Crystals of three elements: exciton binding energy and onset of strong absorption

For 10 crystals of three elements, we calculated exciton binding energy and onset of strong absorption with HSE06+BSE, using VASP. The results are given in the following table. Structural relaxation had been done separately, with HSE06, prior to the calculations reported here. The mean atomic mass listed in the table is not a calculated result. It follows directly from the chemical formula.

```
crystal	structure	binding energy of the lowest direct exciton (eV)	onset of absorption above 10 per μm (eV)	mean atomic mass (u)
CaHF	P4_222	1.2	3.26	20.03
NaNbO3	P4mm	0.5	3.36	32.78
CaHF	P-43m	1.6	3.32	20.03
VCuO3	R-3	0.2	1.53	32.50
Mg5CdO6	P-6m2	0.7	2.51	27.49
BaTiO3	P4mm	0.4	3.29	46.64
Mg5ZnO6	P-6m2	0.8	3.65	23.57
ScB3N4	Amm2	0.4	1.34	16.68
CaHF	half-Heusler	1.9	4.49	20.03
Ca4H3F5	P-43m	2.1	4.52	21.53
```

There is a general tendency for the exciton binding energy to be larger in crystals whose onset of strong absorption is higher. An exception is found in NaNbO3 and CaHF (P4_222). The onset of strong absorption is 3.36 eV for NaNbO3 and 3.26 eV for CaHF (P4_222), so NaNbO3 has the higher onset of strong absorption, while its exciton binding energy, 0.5 eV, is smaller than that of CaHF (P4_222), 1.2 eV. The onset of strong absorption is almost equal for CaHF (P4_222) (3.26 eV) and BaTiO3 (3.29 eV), whereas the exciton binding energy is 1.2 eV for the former and 0.4 eV for the latter.